### Calculated effective hole mass, effective electron mass, transverse speed of sound and Young's modulus for crystals of four elements

The values below were calculated, not measured. They cover effective hole mass, effective electron mass, transverse speed of sound and Young's modulus for 7 crystals of four elements and were obtained with HSEsol in the unnamed code.

```
crystal     structure  hole mass (mₑ)  electron mass (mₑ)  transverse speed of sound (km/s)  Young's modulus (GPa)
ZnGaCuS3           Cm             0.5               0.197                              2.92                     97
Ga2Cu2SeS3         C2             0.4               0.171                              2.80                     99
LiAl2AgS4         I-4             1.5               0.327                              2.78                     63
MgZnGe2As4        I-4             0.2               0.080                              2.73                     91
GaCuSeS            Cc             0.4               0.150                              2.65                     94
Ga2Cu2Se3S         C2             0.3               0.131                              2.53                     90
LiAl2AgTe4        I-4             0.4               0.252                              1.85                     43
```

A tendency showed between transverse speed of sound and Young's modulus: the two mostly rose together. Against this tendency, LiAl2AgS4 had a higher transverse speed of sound than GaCuSeS (2.78 km/s and 2.65 km/s) but a lower Young's modulus (63 GPa and 94 GPa). Ga2Cu2SeS3 and LiAl2AgS4 had nearly the same transverse speed of sound (2.80 km/s and 2.78 km/s) but clearly different Young's modulus: 99 GPa against 63 GPa.